I calculated maximum shift of a host atom and defect formation energy for 10 point defects in crystals that contain silicon with MACE-MPA-0+D3(BJ), using MACE 0.3.16. The results are collected in the table below.

| crystal | crystal structure | defect | max. shift of a host atom (Å) | defect formation energy (eV) |
|---|---|---|---|---|
| Si5SnC6 | P3m1 | C vacancy (site 3 of 6), cell of 47 atoms | 0.13 | −0.679 |
| SiO2 | P4_12_12 | O vacancy, cell of 23 atoms | 1.04 | 1.280 |
| Zr2SiGeO8 | Cmm2 | Zr vacancy (site 2 of 2), cell of 23 atoms | 0.12 | 14.477 |
| Mg4SiSnO8 | F-43m | Sn-on-Mg antisite, cell of 28 atoms | 0.38 | 4.731 |
| Ge2SiN4 | Cc | N interstitial, cell of 29 atoms | 0.97 | 3.026 |
| SiSnC2 | P3m1 | C vacancy (site 4 of 6), cell of 35 atoms | 0.18 | −0.871 |
| Th2SiGeO8 | I-4m2 | O interstitial, cell of 49 atoms | 0.97 | 1.382 |
| Si4SnC5 | P3m1 | Li interstitial, cell of 31 atoms | 0.07 | 1.066 |
| Mg3In2SiO8 | Cm | O vacancy (site 6 of 8), cell of 27 atoms | 0.40 | 5.442 |
| SnSiO4 | Cmmm | Sn vacancy, cell of 23 atoms | 0.38 | 8.986 |

- I find the largest maximum shift of a host atom for the O vacancy in SiO2 (1.04 Å) and the smallest for the Li interstitial in Si4SnC5 (0.07 Å).
- The defect formation energy and the maximum shift of a host atom do not appear to be related in any clear way here.
- Averaged over the 3 crystals that contain carbon, the maximum shift of a host atom is 0.13 Å, against 0.61 Å for the remaining ones.

All defects are taken as neutral. Their energies refer to atoms exchanged with the pure elements.